## Outward shift of the neighbours and maximum shift of a host atom of point defects in crystals that contain nickel

For 17 point defects in crystals that contain nickel, the outward shift of the neighbours and maximum shift of a host atom given here were calculated with PET-OMAD-S, using UPET 0.3.1.

```
crystal      crystal structure                                                                        defect  mean outward shift of neighbours (Å)  max. shift of a host atom (Å)
Ti3NiSi4                    Pm                                    Ti vacancy (8-fold site), cell of 31 atoms                                 −0.20                           0.80
NiMoP                    P-62m                                            P-on-Mo antisite, cell of 27 atoms                                  0.01                           0.40
NiRuSiGe                  P2_1                                           Si-on-Ru antisite, cell of 32 atoms                                  0.01                           0.27
NiPd2PtSi4                  Pm                                    Pt vacancy (site 1 of 2), cell of 31 atoms                                 −0.11                           0.27
Ni3Cu2AgSn2               Cmmm                   Sn-on-Cu antisite (next to 8 Ni and 4 Sn), cell of 32 atoms                                  0.05                           0.21
In3Ni2                   P-3m1                                    In vacancy (6-fold site), cell of 29 atoms                                  0.06                           0.21
Al4Ni3                    C2/m                                    Al vacancy (site 1 of 2), cell of 34 atoms                                 −0.09                           0.20
Mg2Ni3P                   R-3m                                            P-on-Mg antisite, cell of 24 atoms                                 −0.01                           0.20
Ni2HN                    P-4m2                                                   N vacancy, cell of 31 atoms                                 −0.17                           0.19
Al5Ni3                  P4/mmm                                    Ni vacancy (site 3 of 3), cell of 31 atoms                                 −0.03                           0.19
AlNiCu                    Imm2                                           Al-on-Cu antisite, cell of 27 atoms                                  0.01                           0.16
TiCo2NiSi5                Imm2                    Si vacancy (next to 3 Co, 1 Ni and 6 Si), cell of 35 atoms                                 −0.02                           0.16
NiSi                      Pmmn                                                  Si vacancy, cell of 31 atoms                                 −0.01                           0.12
Ni3PtSi4                  Amm2                                   Ni vacancy (11-fold site), cell of 31 atoms                                 −0.03                           0.09
NiSi2                 fluorite                                                  Si vacancy, cell of 23 atoms                                  0.06                           0.09
NiPt3Si3Ge                  Pm                                           Si-on-Ge antisite, cell of 32 atoms                                 −0.06                           0.08
ZnNiCu2                 P4/mmm  Cu-on-Zn antisite, −1.6% biaxial strain in the (001) plane, cell of 32 atoms                                 −0.01                           0.02
```

The maximum shift of a host atom does not follow the outward shift of the neighbours in any clear way here.